The table contains 12 crystals of space group P-6m2 that contain carbon. For each crystal it shows the Young's modulus and elastic constant C44, calculated with PET-OMat-S in UPET 0.3.1.

```
crystal    Young's modulus (GPa)  C44 (GPa)
TaNb2C3                   254.15         50
Hf6VSiC4                  257.17        105
Nb5C2N3                   447.15        155
ZrTaInC                   204.73         83
ScVInC                    160.30         59
KAgMo2C2                  140.42         38
Hf4AlGeC2                 237.12        105
Ti4ZnGaC2                 199.70         66
ZrNb4C2N3                 340.67         86
HfTiAl3C4                 337.12        154
Ti4ZnSnC2                 188.60         64
ScNbInC                   171.01         57
```

Crystals with a higher elastic constant C44 mostly have a higher Young's modulus as well. This is a tendency, not a strict rule. The tendency does not hold for Ti4ZnGaC2 and TaNb2C3. For Ti4ZnGaC2, the elastic constant C44 is 66 GPa and the Young's modulus is 199.70 GPa. For TaNb2C3, they are 50 GPa and 254.15 GPa. So Ti4ZnGaC2 has the higher elastic constant C44 but the lower Young's modulus.

The highest Young's modulus in the table belongs to Nb5C2N3 (447.15 GPa), and the lowest to KAgMo2C2 (140.42 GPa). Split the table in two groups. The 3 crystals that contain indium have a mean Young's modulus of 178.68 GPa, and all others have a mean of 266.90 GPa.